For this table I ran VASP 6.6.1 with rev-vdW-DF2 on 8 crystals of space group Pmmm and took their density of states near the Fermi level and net spin moment per atom from the output. All structures had been relaxed with PBEsol first, and I used them as they were.

```
crystal,DOS within 0.2 eV of the Fermi level (states/eV per atom),net moment per atom (μB)
FeCoNiPt,0.704,1.37
Fe2Co3Ni3,0.839,1.48
TiCdH3F3,0.126,0.05
Fe2Ni3Pt3,0.927,1.16
CoNiPtRu,1.680,0.57
MnCoNiPt,1.125,1.09
CoNiCuPt,1.385,0.66
Mn4AlGa3,0.489,1.17
```

I can't find any clear relation between net spin moment per atom and density of states near the Fermi level in this table. The 3 crystals that contain iron have a mean net spin moment per atom of 1.34 μB. For the others it is 0.71 μB. The net spin moment per atom ranges from 0.05 μB for TiCdH3F3 up to 1.48 μB for Fe2Co3Ni3.